Computed minimum optical phonon frequency and Debye temperature for a set of crystals of space group P3m1

Calculations with GFN1-xTB in tblite gave the minimum optical phonon frequency and Debye temperature of 10 crystals of space group P3m1, which the table reports.

```
crystal,min. optical phonon at Γ (cm⁻¹),elastic Debye temperature (K)
Ge5Sn7,18,166.7
SiSn2,22,209.1
Ge15Pb,21,255.0
GaInAsP,39,268.9
AlGa5As5P,32,277.1
Ga3AlAs4,39,285.1
Al2Ga6As7P,25,294.0
AlIn2P3,42,297.7
Ga3InAsN3,44,308.1
Si5Ge6Sn,30,333.3
```

Si5Ge6Sn shows the highest Debye temperature in the table, 333.3 K. The lowest Debye temperature, 166.7 K, belongs to Ge5Sn7. Ordering the crystals by minimum optical phonon frequency shows that the Debye temperature is generally higher where the minimum optical phonon frequency is higher.

Compared with Al2Ga6As7P, GaInAsP has a higher minimum optical phonon frequency (39 cm⁻¹ against 25 cm⁻¹) but a Debye temperature that is lower (268.9 K against 294.0 K). This pair runs against the tendency. The mean Debye temperature is 236.4 K among the 3 crystals that contain tin and 283.7 K among the others.